We calculate the Fermi velocities of 6 crystals of three elements with WC, using FLEUR MaX-R8.1, and collect the results in the table below. The structures come from an earlier relaxation with PBE+D3(BJ), not with the method used here. The mean atomic mass is not a result of the calculations. It follows directly from the formula.

| crystal | structure | mean Fermi velocity (×10⁵ m/s) | mean atomic mass (u) |
|---|---|---|---|
| TiSeS | P3m1 | 3.70 | 53.0 |
| BePbN2 | P-6m2 | 2.17 | 61.1 |
| NbSeS | R3m | 2.33 | 68.0 |
| ReSeS | R3m | 3.62 | 99.1 |
| PtSeS | P3m1 | 4.10 | 102.0 |
| PtTeS | R3m | 3.35 | 118.2 |

This set of crystals shows no clear link between mean atomic mass and Fermi velocity. Of all entries, PtSeS shows the highest Fermi velocity (4.10 ×10⁵ m/s) and BePbN2 the lowest (2.17 ×10⁵ m/s).